Crystals that contain iron: density of states at the Fermi level and maximum atomic spin moment

Below are 10 crystals that contain iron with their density of states at the Fermi level and maximum atomic spin moment, calculated with r2SCAN using the unnamed code. The geometries used here had been relaxed with PBEsol first. Mean atomic masses were taken from the formulas rather than calculated.

\begin{tabular}{lrrr}
\hline
crystal & DOS at the Fermi level (states/eV per atom) & max. spin moment of an atom (μB) & mean atomic mass (u) \\
\hline
Y2MnFePb2 (P-4m2) & 0.61 & 3.916 & 117.2 \\
InFe3Rh4 (Pmmm) & 0.74 & 3.440 & 86.7 \\
InFe3Ir4 (Pmmm) & 0.66 & 3.396 & 131.4 \\
FeNi3 (Cu3Au type) & 0.62 & 3.160 & 58.0 \\
Fe2CoPd (P4/mmm) & 0.36 & 3.112 & 69.3 \\
Fe2Co3Ni3 (Pmmm) & 0.66 & 3.005 & 58.1 \\
Ba2FeHgS4 (P4/mmm) & 0.26 & 2.927 & 82.4 \\
InFe3Cu4 (Pmmm) & 0.57 & 2.876 & 67.1 \\
FeIr3Sn4 (R3) & 0.47 & 2.224 & 138.4 \\
FeNi3B4 (Pm) & 0.34 & 1.640 & 34.4 \\
\hline
\end{tabular}

Ordering the crystals by rising density of states at the Fermi level puts them roughly in order of rising maximum atomic spin moment too. Fe2Co3Ni3 and Y2MnFePb2 go against this. Fe2Co3Ni3 has the higher density of states at the Fermi level (0.66 states/eV per atom against 0.61 states/eV per atom), yet its maximum atomic spin moment is smaller (3.005 μB against 3.916 μB).

The mean density of states at the Fermi level is 0.66 states/eV per atom among the 3 crystals that contain indium and 0.47 states/eV per atom among the others. The range of density of states at the Fermi level runs from 0.26 states/eV per atom for Ba2FeHgS4 up to 0.74 states/eV per atom for InFe3Rh4.